The defect formation energy and maximum atomic spin moment shown here were obtained from PBE calculations in CP2K for 7 point defects in crystals that contain nitrogen.

```
crystal	crystal structure	defect	defect formation energy (eV)	max. spin moment of an atom (μB)
Si3Ge3N8	Pm	Ge vacancy (site 2 of 3), cell of 27 atoms	8.367	0.914
Ga2InN3	P3m1	Ga vacancy (site 1 of 4), cell of 35 atoms	6.484	0.820
GaAlN2	P3m1	Ga vacancy (site 3 of 3), cell of 47 atoms	6.710	0.787
InAlN2	Pmc2_1	In vacancy, cell of 31 atoms	5.352	0.741
Al2PN	R3m	P vacancy, cell of 27 atoms	1.432	0.551
Si2GeN4	Cc	N vacancy (site 3 of 4), cell of 27 atoms	4.998	0.540
AlGa2N3	P3m1	N vacancy (site 5 of 6), cell of 35 atoms	3.587	0.263
```

Crystals with a larger maximum atomic spin moment tended to have a higher defect formation energy as well. The trend was broken by the Ga vacancy in Ga2InN3 and the Ga vacancy in GaAlN2: although the maximum atomic spin moment of the Ga vacancy in Ga2InN3 (0.820 μB) was larger than that of the Ga vacancy in GaAlN2 (0.787 μB), its defect formation energy (6.484 eV) was lower than that of the Ga vacancy in GaAlN2 (6.710 eV). The defect formation energy ranged from 1.432 eV for the P vacancy in Al2PN to 8.367 eV for the Ge vacancy in Si3Ge3N8. The defect energies were for neutral defects, with atoms exchanged with the pure elements.